For 13 cobalt-doped crystals we computed the change in volume per atom and maximum gap near the Fermi level with PBEsol in the unnamed plane-wave code, and the results are collected in the table.

```
crystal	crystal structure	defect	change in volume (%)	max. gap near the Fermi level (eV)
AlAgO2	P6_3/mmc	Co-doped, cell of 32 atoms	-0.38	1.2
ZnGa2O4	spinel	Co-doped, cell of 28 atoms	-1.31	1.3
C	diamond	Co-doped, cell of 54 atoms	2.54	1.7
ZnS	zinc blende	Co-doped, cell of 54 atoms	-0.41	0.8
NaF	rock salt	Co-doped, cell of 32 atoms	-1.22	4.5
Zr2InPd2Sb	I-42d	Co-doped, cell of 24 atoms	-1.35	0.5
Cs4AgAu3O4	Fmm2	Co-doped, cell of 36 atoms	-0.64	0.7
KAgO	I4/mmm	Co-doped, cell of 36 atoms	-0.97	0.7
TiNiSi	half-Heusler	Co-doped, cell of 24 atoms	0.13	0.8
RuP4	P-1	Co-doped, cell of 30 atoms	-1.13	0.3
NbAlO4	Pnc2	Co-doped, cell of 24 atoms	-0.41	1.1
Zr3Ni3Sb4	I-43d	Co-doped, cell of 40 atoms	0.03	0.4
AlGaO3	R-3	Co-doped, cell of 40 atoms	0.09	1.5
```

Among these crystals, Co-doped Zr2InPd2Sb has the smallest change in volume per atom, −1.35 %, while Co-doped C has the largest change in volume per atom, 2.54 %. In this table the change in volume per atom and the maximum gap near the Fermi level show no clear relation to each other.